The table below lists the volume per atom, density and formation energy of 7 crystals of space group I4_1/amd, as they were calculated with r2SCAN in VASP.

```
crystal  volume per atom (Å³)  density (g/cm³)  formation energy (eV/atom)
LiBiTe2                  30.1            6.497                     -0.5700
LuAsS4                   23.8            4.388                     -0.9115
CaO2                     16.9            2.361                     -1.3699
Al2Co                    13.6            4.578                     -0.2958
YAsO4                    13.2            4.792                     -2.6628
MgCrO4                   11.3            3.451                     -2.1541
MoB                      10.3            8.599                     -0.5198
```

The largest volume per atom in the table was that of LiBiTe2, 30.1 Å³, and the smallest was that of MoB, 10.3 Å³. The values of the density were scattered without a clear pattern when set against the volume per atom. The density of a crystal is its mean atomic mass divided by its volume per atom. With the mass in u and the volume in Å³, the quotient was multiplied by 1.6605 to express it in g/cm³.